The table lists 13 films with (110) faces with their surface energy and electron affinity, calculated with PBEsol in VASP.

```
crystal        crystal structure    film  surface energy (J/m²)  electron affinity (eV)
SrF2(110)               fluorite   4.1 Å                    0.5                    1.14
NaLiCl2(110)              P4/mmm  10.7 Å                    0.1                    1.40
RbBr(110)              rock salt  19.4 Å                    0.2                    1.71
ScAlN2(110)               P4/mmm   6.4 Å                    1.2                    2.35
ZnS(110)             zinc blende   3.8 Å                    0.4                    3.23
TiC(110)             zinc blende   8.3 Å                    2.1                    3.40
AlGaInP3(110)             C222_1   5.3 Å                    0.9                    3.51
Pb5TeS4(110)                I4/m  20.1 Å                    0.4                    3.72
GaCuTe2(110)               I-42d   4.2 Å                    0.3                    3.81
GaN(110)             zinc blende   6.4 Å                    1.9                    4.20
HfCu2Se3(110)               C2/m   7.5 Å                    0.6                    4.24
AgGaS2(110)                I-42d  12.0 Å                    0.4                    4.36
CdS(110)             zinc blende  18.6 Å                    0.4                    4.66
```

Among these crystals, SrF2(110) has the smallest electron affinity, 1.14 eV, while that of CdS(110) is largest, 4.66 eV. The electron affinity and the surface energy vary here without a clear connection. With electron affinities of 4.20 eV and 4.24 eV, GaN(110) and HfCu2Se3(110) are almost equal in this respect. Their surface energies, 1.9 J/m² and 0.6 J/m², are not.